Calculated Sommerfeld coefficient and maximum lasting d-shell moment of crystals of two elements

The table gives the Sommerfeld coefficient and maximum lasting d-shell moment calculated for 6 crystals of two elements. The calculations were performed with w2dynamics at the PBEsol+DMFT level. All calculations were performed on geometries previously relaxed with rev-vdW-DF2. DMFT describes the paramagnet at 600 K.

```
crystal           Sommerfeld coefficient γ (mJ/(K²·mol of atoms))  max. lasting moment of a d shell (μB)
VTe2 (P6_3mc)                                               5.179                                   0.92
VSe2 (R3m)                                                  3.893                                   0.58
VSe2 (CdI2 type)                                            3.187                                   0.54
VS2 (R3m)                                                   2.873                                   0.44
NbSe2 (R3m)                                                 1.973                                   0.28
NbS2 (R3m)                                                  1.678                                   0.25
```

Without exception, the crystals follow the same order in Sommerfeld coefficient as in maximum lasting d-shell moment. The smallest Sommerfeld coefficient is obtained for NbS2, with 1.678 mJ/(K²·mol of atoms), and the largest for VTe2, with 5.179 mJ/(K²·mol of atoms).